Calculated bulk modulus, elastic constant C11 and Debye temperature for crystals that contain cobalt

I ran SevenNet-0 calculations in SevenNet 0.13.0 for 12 crystals that contain cobalt. The table gives their bulk modulus, elastic constant C11 and Debye temperature.

| crystal | bulk modulus (GPa) | C11 (GPa) | elastic Debye temperature (K) |
|---|---|---|---|
| TaCo6W (P4/mmm) | 254.76 | 330.1 | 355 |
| Nb2Co3Mo (R-3m) | 219.13 | 317.9 | 356 |
| Co3W3Si2Ge (P-62m) | 234.28 | 299.2 | 282 |
| TiCo6Mo (P4/mmm) | 193.19 | 298.1 | 366 |
| TaNbCo4 (F-43m) | 207.50 | 262.5 | 321 |
| Al4CoAgRu2 (R-3m) | 165.32 | 243.1 | 364 |
| AlCo2W (P4/mmm) | 228.92 | 239.2 | 316 |
| Co3NiPt (P3m1) | 180.21 | 224.5 | 235 |
| HfTiTaCo9 (P4mm) | 179.01 | 217.5 | 322 |
| Al2CoRh (Heusler) | 188.71 | 211.9 | 358 |
| Co2PtSi6 (P-3m1) | 163.49 | 192.2 | 249 |
| Na2CrCoO4 (P-3m1) | 83.59 | 151.9 | 449 |

The elastic constant C11 of TaCo6W is the highest here, 330.1 GPa. The elastic constant C11 of Na2CrCoO4 is the lowest, 151.9 GPa. Crystals with a higher elastic constant C11 mostly have a higher bulk modulus as well. It is a tendency, not a strict rule. Against this, TiCo6Mo has a higher elastic constant C11 than AlCo2W (298.1 GPa against 239.2 GPa). Its bulk modulus, 193.19 GPa, is lower than that of AlCo2W, 228.92 GPa. The mean elastic constant C11 is 289.5 GPa for the 3 crystals that contain tungsten. It is 235.5 GPa for all others.